### Crystals of space group I4/mmm: calculated mean nearest-neighbour distance and density

Listed below are 12 crystals of space group I4/mmm together with their mean nearest-neighbour distance and density. These values were obtained from calculations with MACE-MPA-0 performed in MACE 0.3.16. The column for the mean atomic mass was determined by the formula of each compound, not by the calculations.

```
crystal    mean nearest-neighbour distance (Å)  mean atomic mass (u)  density (g/cm³)
PdPt3                                   2.8002                172.91             18.5
TaGa2Ag                                 2.8686                107.07             10.5
Rh8Mo                                   2.6878                102.14             11.8
TlNi2Se2                                2.5758                 95.94              7.9
Sr3Ga2Se6                               2.6573                 79.65              4.7
InCd2PO2                                2.3330                 67.10              6.3
MnNi4Cu3                                2.5420                 60.04              8.5
SrCu2P2                                 2.5631                 55.33              5.4
MoC2                                    1.6941                 39.99              7.2
VSi2                                    2.5516                 35.70              4.7
NaCuO                                   2.0252                 34.18              3.6
Sc3Al2N5                                2.0437                 25.89              4.1
```

The mean nearest-neighbour distance was largest for TaGa2Ag, at 2.8686 Å, and smallest for MoC2, at 1.6941 Å. The mean nearest-neighbour distance and the mean atomic mass tended to rise together: where the mean nearest-neighbour distance was larger, the mean atomic mass was usually higher as well. An exception to this tendency was SrCu2P2: its mean nearest-neighbour distance was larger than that of InCd2PO2 (2.5631 Å against 2.3330 Å), yet its mean atomic mass was lower (55.33 u against 67.10 u). For TlNi2Se2 and VSi2, the mean nearest-neighbour distance nearly coincided (2.5758 Å against 2.5516 Å), but the mean atomic mass did not (95.94 u against 35.70 u).